### Table of maximum atomic spin moments for crystals of two elements

For 14 crystals of two elements, the table gives the maximum atomic spin moments as calculated with LDA in SIESTA. All structures here are relaxed beforehand with PBEsol. The mean atomic mass does not come from the calculations. It follows from the formula.

```json
[
  {"crystal": "Fe2Mo (P6_3/mmc)", "mean atomic mass (u)": 69.21, "max. spin moment of an atom (μB)": 0.906},
  {"crystal": "NiIr3 (Cu3Au type)", "mean atomic mass (u)": 158.84, "max. spin moment of an atom (μB)": 0.563},
  {"crystal": "Fe2Si (P6_3/mmc)", "mean atomic mass (u)": 46.59, "max. spin moment of an atom (μB)": 1.844},
  {"crystal": "Mn4N (Pm-3m)", "mean atomic mass (u)": 46.75, "max. spin moment of an atom (μB)": 2.681},
  {"crystal": "FeSb2 (Pa-3)", "mean atomic mass (u)": 99.79, "max. spin moment of an atom (μB)": 1.483},
  {"crystal": "Fe3Ag (Cu3Au type)", "mean atomic mass (u)": 68.85, "max. spin moment of an atom (μB)": 2.501},
  {"crystal": "MnFe (CsCl type)", "mean atomic mass (u)": 55.39, "max. spin moment of an atom (μB)": 1.707},
  {"crystal": "Co6Ag (P-3m1)", "mean atomic mass (u)": 65.92, "max. spin moment of an atom (μB)": 1.621},
  {"crystal": "Co6Cu (P-3m1)", "mean atomic mass (u)": 59.59, "max. spin moment of an atom (μB)": 1.539},
  {"crystal": "Co5N8 (F-43m)", "mean atomic mass (u)": 31.29, "max. spin moment of an atom (μB)": 0.057},
  {"crystal": "Co6Cu (Cmcm)", "mean atomic mass (u)": 59.59, "max. spin moment of an atom (μB)": 1.579},
  {"crystal": "CrB2 (P6/mmm)", "mean atomic mass (u)": 24.54, "max. spin moment of an atom (μB)": 0.516},
  {"crystal": "V3O5 (C2/c)", "mean atomic mass (u)": 29.10, "max. spin moment of an atom (μB)": 1.544},
  {"crystal": "Ni4N (Pm-3m)", "mean atomic mass (u)": 49.76, "max. spin moment of an atom (μB)": 0.631}
]
```

In this table, the maximum atomic spin moment and the mean atomic mass show no clear relation.